# Crystals of space group R3m, calculated band gap, effective electron mass and mean nearest-neighbour distance

The 13 crystals of space group R3m in the table come with their band gap, effective electron mass and mean nearest-neighbour distance. These are r2SCAN+D3(BJ) results from the unnamed code. Mean atomic masses were not calculated. They were taken from the formulas.

```
crystal      mean atomic mass (u)  band gap (eV)  electron mass (mₑ)  mean nearest-neighbour distance (Å)
Cs4CdAsP                    107.1          0.970                0.30                               3.1122
InBiTe3                     141.3          0.340                0.19                               2.9990
InSbSe3                      94.7          0.671                0.19                               2.7555
InBiS3                       84.0          1.492                0.26                               2.6580
GaInTeSe                     97.8          0.957                0.12                               2.6318
ZnCd3Te3Se                  108.0          1.143                0.10                               2.6186
In2AsP                       83.9          0.521                0.04                               2.5744
ZnCd3TeSe3                   95.9          1.086                0.10                               2.5554
GaInSe2                      85.6          0.908                0.13                               2.5542
Al3Ga2As5                    59.5          1.565                0.11                               2.4445
ZnGaIn3CdO8                  51.4          1.848                0.21                               2.0554
Sc3ZnGaCdO8                  36.5          3.327                0.34                               2.0321
Zn3AlInO6                    39.4          1.896                0.27                               1.9443
```

The mean atomic mass tends to follow the mean nearest-neighbour distance. Higher values of one mostly come with higher values of the other. Compare InSbSe3 (mean nearest-neighbour distance 2.7555 Å, mean atomic mass 94.7 u) with ZnCd3Te3Se (mean nearest-neighbour distance 2.6186 Å, mean atomic mass 108.0 u). Here the crystal with the larger mean nearest-neighbour distance has the lower mean atomic mass. Cs4CdAsP has the largest mean nearest-neighbour distance here (3.1122 Å). Zn3AlInO6 has the smallest (1.9443 Å).

Some of these crystals exist only on paper. Calculations of this kind do not tell us which ones can be made.